# Computed volume per atom, density of states near the Fermi level, Fermi velocity and formation energy of crystals that contain germanium

Below are the volume per atom, density of states near the Fermi level, Fermi velocity and formation energy of 13 crystals that contain germanium. None of these numbers are measured. They come from r2SCAN calculations done in the unnamed plane-wave code. It is worth remembering that a calculation of this type cannot say whether a crystal can be made. Some of the ones listed here exist only on paper.

```
crystal   structure  volume per atom (Å³)  DOS within 0.2 eV of the Fermi level (states/eV per atom)  mean Fermi velocity (×10⁵ m/s)  formation energy (eV/atom)
ZrWGe2        P-6m2                  18.5                                                       0.85                            3.91                      0.0169
VGeSnC         Pmm2                  18.6                                                       0.67                            3.71                      0.5259
TaGe3        I4/mmm                  17.1                                                       0.64                            5.95                      0.3674
TiWGeC          R3m                  13.5                                                       0.57                            4.37                     -0.3707
IrWGe2      Heusler                  14.6                                                       0.55                            5.11                      0.2472
W2GeC          R-3m                  13.5                                                       0.54                            4.63                      0.2170
LiIn2Ge     Heusler                  21.9                                                       0.51                            6.81                      0.0110
TiMoGe2        P4mm                  15.5                                                       0.45                            5.50                     -0.2774
TiNbSiGe       Cmm2                  15.8                                                       0.43                            4.53                     -0.3978
SrGe2        P6/mmm                  25.6                                                       0.42                            7.36                     -0.4807
TiWGe          I4mm                  15.5                                                       0.40                            3.46                     -0.2136
SrAlGe        P-6m2                  25.5                                                       0.39                            6.18                     -0.5604
HfTiGe2      P4/mmm                  18.7                                                       0.24                            4.06                     -0.5858
```

In most cases, a crystal whose formation energy is higher also has a density of states near the Fermi level that is higher. An example that does not fit is LiIn2Ge against TiWGeC: 0.0110 eV/atom against -0.3707 eV/atom in formation energy, but 0.51 states/eV per atom against 0.57 states/eV per atom in density of states near the Fermi level, so the density of states near the Fermi level of LiIn2Ge is lower. The highest formation energy in the table belongs to VGeSnC (0.5259 eV/atom), and the lowest to HfTiGe2 (-0.5858 eV/atom).